Using VASP, I obtained the net spin moments per atom of 15 crystals of space group F-43m that contain selenium at the PBE level. These calculated values are listed in the table. I obtained the mean atomic mass from the chemical formula alone, not from the calculations.

| crystal | mean atomic mass (u) | net moment per atom (μB) |
|---|---|---|
| Ta4FeTe4Se4 | 123.5 | 0.31 |
| FeCuIr4Se8 | 108.6 | 0.29 |
| SrCrPbBiSe6 | 103.0 | 0.26 |
| BaSrFeBiSe6 | 96.4 | 0.34 |
| BaSrCrBiSe6 | 96.0 | 0.25 |
| SrCrCdBiSe6 | 93.5 | 0.26 |
| SrCaCrBiSe6 | 86.2 | 0.25 |
| GaMo4Se8 | 83.5 | 0.07 |
| FeMo4Se8 | 82.4 | 0.27 |
| AlMo4Se8 | 80.2 | 0.07 |
| YFeNi4Se8 | 72.2 | 0.05 |
| Mn4AlCuSe8 | 67.3 | 1.13 |
| V4AlSe8 | 66.3 | 0.38 |
| MgCr4CuSe8 | 66.3 | 0.79 |
| Ti4AlCuSe8 | 65.3 | 0.17 |

The mean atomic masses and net spin moments per atom in the table do not vary together in any evident manner.